# Data set: minimum optical phonon frequency and band gap of crystals that contain selenium

Here we report the minimum optical phonon frequency and band gap for 6 crystals that contain selenium, all calculated with PBE using VASP.

```
crystal   structure  min. optical phonon at Γ (cm⁻¹)  band gap (eV)
Sr3CaSe4       Cmmm                             68.3          2.179
CaTiSeO2     P4/mmm                           -326.8          0.789
Pb2SeS         Pmmn                            -31.6          0.440
ScCuSeO        Pmm2                             71.7          0.184
HgCdSe2        P3m1                             27.8          0.000
TiPbSeO2     P4/mmm                           -391.9          0.000
```

Across these crystals, the minimum optical phonon frequency and the band gap do not relate in any obvious pattern.

When the phonon table shows a negative frequency, the calculation has found an imaginary mode, so the structure is not stable in its present form. These results describe crystals that may or may not be made in practice, and some of them exist only on paper.